### A table of mean nearest-neighbour distance, minimum optical phonon frequency and maximum zone-centre phonon frequency without LO shift for crystals that contain sulfur

The table below lists the mean nearest-neighbour distance, minimum optical phonon frequency and maximum zone-centre phonon frequency without LO shift of 14 crystals that contain sulfur, all calculated with MACE-MPA-0 in MACE 0.3.16.

| crystal | structure | mean nearest-neighbour distance (Å) | min. optical phonon at Γ (cm⁻¹) | max. phonon at Γ, no LO shift (cm⁻¹) |
|---|---|---|---|---|
| Hg2SeS | R-3m | 2.84 | −111.9 | 174 |
| GaIn3Te2S2 | F222 | 2.83 | −62.0 | 310 |
| Ca3GeS | Pnma | 2.81 | 52.0 | 248 |
| LaAgTeS | P2_1/c | 2.69 | 38.1 | 237 |
| CrAuS2 | P-3m1 | 2.52 | −78.6 | 260 |
| GaGeSbS4 | I-4m2 | 2.51 | −152.2 | 268 |
| Ta5NbV2S12 | P321 | 2.43 | 57.6 | 384 |
| TaNbS5 | Imma | 2.37 | −115.3 | 414 |
| Sr2Sb2S3O2 | C2/m | 2.35 | −61.1 | 612 |
| VAgS3 | R3c | 2.30 | 58.6 | 328 |
| FeNi4CuS8 | F-43m | 2.21 | 113.6 | 375 |
| Au4SO | P-43m | 2.14 | 35.9 | 387 |
| GaCuBS4 | I-4 | 2.05 | 97.4 | 544 |
| BPS4 | I-4 | 1.96 | 114.7 | 579 |

Among these crystals, Hg2SeS has the largest mean nearest-neighbour distance (2.84 Å). The smallest value, 1.96 Å, is found for BPS4. As a general pattern, the maximum zone-centre phonon frequency without LO shift tends to be lower where the mean nearest-neighbour distance is larger. Some crystals may not follow it.

Not every pair follows it. Compare TaNbS5 and FeNi4CuS8: the mean nearest-neighbour distance of TaNbS5 is 2.37 Å, that of FeNi4CuS8 is 2.21 Å, but for the maximum zone-centre phonon frequency without LO shift we find 414 cm⁻¹ for TaNbS5 and 375 cm⁻¹ for FeNi4CuS8, so the maximum zone-centre phonon frequency without LO shift of TaNbS5 is higher. Even with almost the same mean nearest-neighbour distance, 2.37 Å for TaNbS5 and 2.35 Å for Sr2Sb2S3O2, these two crystals differ clearly in maximum zone-centre phonon frequency without LO shift, at 414 cm⁻¹ and 612 cm⁻¹.

Look for negative numbers in the table of phonon frequencies. Each one marks an imaginary frequency, and an imaginary frequency means the structure is not stable in this form.